Results for crystals that contain tellurium: band gaps

Calculations with r2SCAN in GPAW 26.7.0 gave the band gaps of 6 crystals that contain tellurium. These values are collected in the table. The structures used here come from an earlier relaxation with PBEsol. The mean atomic mass was worked out from the formula. The calculations did not produce it.

| crystal | structure | band gap (eV) | mean atomic mass (u) |
|---|---|---|---|
| Sc2GeTe2Se2 | Imm2 | 0.56 | 82.2 |
| AlAgTe2 | P3m1 | 0.00 | 97.5 |
| Y3CuTeSeS3 | P-6 | 1.84 | 70.3 |
| Hg2TeSe | P4/mmm | 0.00 | 151.9 |
| InAuTe2 | P3m1 | 0.00 | 141.7 |
| Zn6TeSe3S2 | P3m1 | 0.91 | 68.4 |

Where the band gap is larger, the mean atomic mass is mostly lower. Y3CuTeSeS3 and Zn6TeSe3S2 break the tendency. With 1.84 eV, the band gap of Y3CuTeSeS3 is larger than the 0.91 eV of Zn6TeSe3S2. Its mean atomic mass, 70.3 u, is higher than the 68.4 u of Zn6TeSe3S2.